Nitrogen-doped crystals: distance to the site's neighbours, change in volume per atom and substitution energy

What follows is a table of distance to the site's neighbours, change in volume per atom and substitution energy for 8 nitrogen-doped crystals, all of it calculated with PBE+D3(BJ) in VASP.

| crystal | crystal structure | defect | mean distance to neighbours (Å) | change in volume (%) | substitution energy (eV) |
|---|---|---|---|---|---|
| ZrSnS4 | P3m1 | N-doped, cell of 36 atoms | 2.20 | -0.909 | 2.95 |
| GaInTeSe | P3m1 | N-doped, cell of 32 atoms | 2.15 | -3.635 | 2.59 |
| ZrSnSeS3 | P3m1 | N-doped, cell of 24 atoms | 2.20 | -1.851 | 2.58 |
| SnTeS | P3m1 | N-doped, cell of 24 atoms | 2.20 | -4.212 | 2.53 |
| NbTeS | P-6m2 | N-doped, cell of 24 atoms | 2.04 | -1.163 | 1.84 |
| WMo3S8 | Pmm2 | N-doped, cell of 24 atoms | 2.00 | -1.313 | 1.79 |
| NbSnSe2S2 | P2/m | N-doped, cell of 24 atoms | 2.10 | -0.926 | 1.29 |
| TaS2 | R-3m | N-doped, cell of 24 atoms | 2.02 | -0.403 | 0.68 |

The substitution energies range from 0.68 eV for N-doped TaS2 up to 2.95 eV for N-doped ZrSnS4. Crystals with a larger distance to the site's neighbours mostly turn out to have a higher substitution energy as well. The rule does not hold for N-doped SnTeS compared with N-doped GaInTeSe. Its distance to the site's neighbours is larger (2.20 Å versus 2.15 Å), but its substitution energy is lower (2.53 eV versus 2.59 eV).

The defects carry no charge, and their energies refer to atoms exchanged with the pure elements.